The values in this table come from PBE+D3(BJ) calculations in GPAW 26.7.0 and cover the lattice parameter b, degree of spin polarisation near the Fermi level and lattice parameter c of 11 crystals of space group P2/m.

```
crystal    b (Å)  degree of spin polarisation (%)   c (Å)
HfVS4     3.4159                            87.08  5.9338
FeCoO4    2.8188                            86.32  4.8720
VPtS4     3.4100                            75.55  5.9899
VPtSe2S2  3.4620                            63.94  6.1958
VPtSe4    3.5711                            60.31  6.2928
VBiSe4    3.6355                            46.42  6.9282
VPtTe4    3.8299                            45.73  6.8419
VSbSe4    3.5980                            42.64  6.6903
VBiTe4    3.7868                            33.46  7.5921
VInSe4    3.4912                            29.81  6.7387
TaVTe4    3.6236                            13.06  6.4746
```

A larger lattice parameter c tends to go with a lower degree of spin polarisation near the Fermi level in this table. The tendency does not hold between VBiSe4 and TaVTe4: the lattice parameter c is 6.9282 Å for VBiSe4 and 6.4746 Å for TaVTe4, but the degree of spin polarisation near the Fermi level is 46.42 % for VBiSe4 and 13.06 % for TaVTe4, so VBiSe4 has the higher degree of spin polarisation near the Fermi level.

Among the 3 crystals that contain sulfur, the mean degree of spin polarisation near the Fermi level is 75.52 %, against 44.72 % for all other entries. In the series VPtS4 75.55 %, VPtSe4 60.31 %, VPtTe4 45.73 %, one element moves down its group from entry to entry, and the degree of spin polarisation near the Fermi level decreases every time. TaVTe4 marks the lower end of the degree of spin polarisation near the Fermi level values with 13.06 %, and HfVS4 the upper end with 87.08 %.